Crystals that contain aluminium: computed maximum atomic spin moments

We look at 11 crystals that contain aluminium in this table. The maximum atomic spin moments were calculated with PBE, using FLEUR. Before these calculations, the structures had been relaxed with PBEsol. The mean atomic mass is not a calculated result. It follows from the formula.

| crystal | structure | mean atomic mass (u) | max. spin moment of an atom (μB) |
|---|---|---|---|
| Al2Co | CdI2 type | 37.63 | 0.54 |
| Al3Co2 | R-3m | 39.76 | 0.62 |
| AlCu2Mo | F-43m | 62.51 | 0.83 |
| AlCoCu | P3m1 | 49.82 | 1.09 |
| AlCo2Rh | Immm | 61.94 | 1.65 |
| MnAlFeAs | P2_1 | 53.17 | 1.98 |
| Mn2Al4CoAu | Pmmm | 59.21 | 2.34 |
| Al2FeCo3 | P-3m1 | 47.77 | 2.69 |
| NdAl3NiPd | P6_3/mmc | 65.05 | 3.20 |
| MnAl2Pt4Ir | R-3m | 135.18 | 3.53 |
| EuYAl6Ru4 | P6/mmm | 67.25 | 6.58 |

Compare the maximum atomic spin moment with the mean atomic mass. On the whole, a larger maximum atomic spin moment comes with a higher mean atomic mass. Compare Al2FeCo3 with AlCu2Mo. The maximum atomic spin moment is 2.69 μB for Al2FeCo3 and 0.83 μB for AlCu2Mo. By the tendency, you would expect the opposite of what we find: the mean atomic mass of Al2FeCo3 is lower, 47.77 u against 62.51 u.